This exercise uses calculated data for 11 single layers that contain sulfur. The table gives band gap and mean nearest-neighbour distance, obtained with SCAN in VASP 6.6.1.

| crystal | band gap (eV) | mean nearest-neighbour distance (Å) |
|---|---|---|
| W2Se3S | 0.0 | 2.50 |
| ZrHfS6 | 1.4 | 2.33 |
| W3SeS5 | 1.9 | 2.41 |
| GaS | 2.8 | 2.33 |
| BeAl2S4 | 2.2 | 2.23 |
| PtS2 | 2.2 | 2.37 |
| W3Se5S | 1.7 | 2.46 |
| BiSbTe2S | 0.9 | 2.95 |
| Bi2S3 | 1.3 | 2.78 |
| Bi2Sb2Te4SeS | 0.8 | 2.96 |
| MoS2 | 1.7 | 2.40 |

Of all the crystals, GaS has the largest band gap, with 2.8 eV. At the other end stands W2Se3S, with 0.0 eV. The band gap and the mean nearest-neighbour distance are roughly opposed here. A larger band gap generally comes with a smaller mean nearest-neighbour distance. An example against the trend is W3SeS5 compared with ZrHfS6. With 1.9 eV against 1.4 eV, W3SeS5 has the larger band gap. Its mean nearest-neighbour distance, however, is larger: 2.41 Å against 2.33 Å. The mean band gap depends on the group. It is 1.0 eV for the 3 crystals that contain bismuth. It is 1.7 eV for those that do not.